Log entry: Fermi velocity and density of states near the Fermi level of crystals of space group P4/mmm

The numbers in this table are calculated, not measured: Fermi velocity and density of states near the Fermi level for 14 crystals of space group P4/mmm, from LAK runs in VASP 6.6.1. All geometries had been relaxed with PBEsol before this step. Mean atomic mass is worked out from the formula, not computed in the runs.

\begin{tabular}{lrrr}
\hline
crystal & mean atomic mass (u) & mean Fermi velocity (×10⁵ m/s) & DOS within 0.2 eV of the Fermi level (states/eV per atom) \\
\hline
CoCuMo2 & 78.6 & 3.7 & 0.9 \\
NaInO & 51.3 & 7.6 & 0.2 \\
Nb2CN & 53.0 & 8.6 & 0.4 \\
Al2NiRh & 53.9 & 4.8 & 0.4 \\
TiCrCN & 31.5 & 4.7 & 0.3 \\
HfCrCN & 64.1 & 6.6 & 0.2 \\
ZnCd2Pt & 121.3 & 10.5 & 0.3 \\
ZrTiN2 & 41.8 & 7.6 & 0.4 \\
DyYN2 & 69.9 & 0.8 & 1.1 \\
TiIn & 81.3 & 4.4 & 0.6 \\
ZrCrCN & 42.3 & 6.3 & 0.2 \\
FeCo2Ni & 58.1 & 4.6 & 0.6 \\
LaMnAl2 & 62.0 & 4.2 & 0.6 \\
CoNi & 58.8 & 4.9 & 0.6 \\
\hline
\end{tabular}

The Fermi velocity of ZnCd2Pt is highest in the table at 10.5 ×10⁵ m/s, while that of DyYN2 is lowest at 0.8 ×10⁵ m/s. There is a general tendency for a higher density of states near the Fermi level to come with a lower Fermi velocity. Compare Nb2CN with ZrCrCN: density of states near the Fermi level is 0.4 states/eV per atom and 0.2 states/eV per atom, Fermi velocity is 8.6 ×10⁵ m/s and 6.3 ×10⁵ m/s. So Nb2CN has the higher density of states near the Fermi level but the higher Fermi velocity. ZnCd2Pt and NaInO are another exception: ZnCd2Pt has the higher density of states near the Fermi level (0.3 states/eV per atom against 0.2 states/eV per atom), yet its Fermi velocity is higher than that of NaInO (10.5 ×10⁵ m/s against 7.6 ×10⁵ m/s). Where only one element changes down a group, the Fermi velocity goes up every time: TiCrCN 4.7 ×10⁵ m/s, ZrCrCN 6.3 ×10⁵ m/s, HfCrCN 6.6 ×10⁵ m/s.